Data set on crystals of space group Pnma, with net spin moments per atom

This entry records net spin moments per atom of 6 crystals of space group Pnma. The values were calculated with LAK, using VASP. Before these calculations, the structures had been relaxed with PBE. The mean atomic mass needed no calculation beyond the formula.

| crystal | mean atomic mass (u) | net moment per atom (μB) |
|---|---|---|
| CdCoO3 | 44 | 0.581 |
| NbMnP | 60 | 0.807 |
| FeP | 43 | 0.000 |
| NbCrP | 59 | 0.649 |
| FeAs | 65 | 0.000 |
| GdScO3 | 50 | 1.400 |

Across these crystals, the net spin moment per atom showed no clear dependence on the mean atomic mass.